# Calculated volume per atom and density of crystals of space group P3m1

We report the volume per atom and density of 9 crystals of space group P3m1, calculated at the PET-OMat-S level with UPET. The mean atomic mass is not a calculated result but follows from the formula.

| crystal | volume per atom (Å³) | density (g/cm³) | mean atomic mass (u) |
|---|---|---|---|
| NbSi7C8 | 10.97 | 3.647 | 24 |
| Ta3Nb5P8 | 16.11 | 8.086 | 78 |
| TiTaW | 17.41 | 13.118 | 138 |
| In2Ni2Au | 17.43 | 10.367 | 109 |
| In4CoCu3 | 18.81 | 7.822 | 89 |
| CoPd3Te2SeS | 18.92 | 8.168 | 93 |
| InCoAu2Sn | 20.91 | 10.904 | 137 |
| Zn2Cd2Te3Se | 31.38 | 5.407 | 102 |
| Zn3Hg3Te5Se | 32.15 | 6.521 | 126 |

In general, mean atomic mass and density rise together in this set. This does not hold for Zn2Cd2Te3Se and Ta3Nb5P8: Zn2Cd2Te3Se has the higher mean atomic mass (102 u against 78 u), but its density is lower (5.407 g/cm³ against 8.086 g/cm³). Although its atoms are heavier, Zn2Cd2Te3Se is the less dense of the two. The reason is its larger volume per atom, 31.38 Å³ against 16.11 Å³ for Ta3Nb5P8, since density equals mean atomic mass over volume per atom. Likewise, Zn3Hg3Te5Se shows a higher mean atomic mass than CoPd3Te2SeS (126 u versus 93 u), while its density (6.521 g/cm³) is lower than that of CoPd3Te2SeS (8.168 g/cm³). More room per atom explains why Zn3Hg3Te5Se is less dense than CoPd3Te2SeS although its atoms are heavier. Its volume per atom is 32.15 Å³, compared with 18.92 Å³, and density is mean atomic mass over volume per atom. Across the set, density spans 3.647 g/cm³ (NbSi7C8) to 13.118 g/cm³ (TiTaW).